**How crystals that contain oxygen compare: effective electron mass and band gap**

VASP 6.6.1 was used to compute the effective electron mass and band gap of 9 crystals that contain oxygen with r2SCAN. The table collects the results. These calculations start from structures that were already relaxed with PBE. The mean atomic mass is not a calculated result. It follows directly from each formula.

| crystal | mean atomic mass (u) | electron mass (mₑ) | band gap (eV) |
|---|---|---|---|
| La2AlGaO6 (R-3) | 47 | 1.67 | 4.9 |
| Ta2Pb2O7 (Fd-3m) | 81 | 0.96 | 1.8 |
| MgTiO3 (I4/mcm) | 24 | 0.84 | 2.5 |
| Na2LiC3N3O3 (Cm) | 15 | 0.65 | 5.0 |
| SiCO4 (F222) | 17 | 0.56 | 6.9 |
| Li2Si2O5 (Ccc2) | 17 | 0.55 | 5.8 |
| LuYAl2O6 (Pm) | 41 | 0.40 | 4.4 |
| In2SiGeO7 (Cm) | 40 | 0.31 | 2.9 |
| Zn3CdO4 (Cm) | 47 | 0.14 | 0.7 |

Crystals with a larger band gap mostly have a lower mean atomic mass. The rule is not strict, though. The tendency does not hold for La2AlGaO6 and MgTiO3. With 4.9 eV against 2.5 eV, La2AlGaO6 has the larger band gap, but with 47 u against 24 u, its mean atomic mass is higher.

The band gap ranges from 0.7 eV for Zn3CdO4 up to 6.9 eV for SiCO4. On average, the band gap is 5.2 eV for the 3 crystals that contain silicon, and 3.2 eV for the others.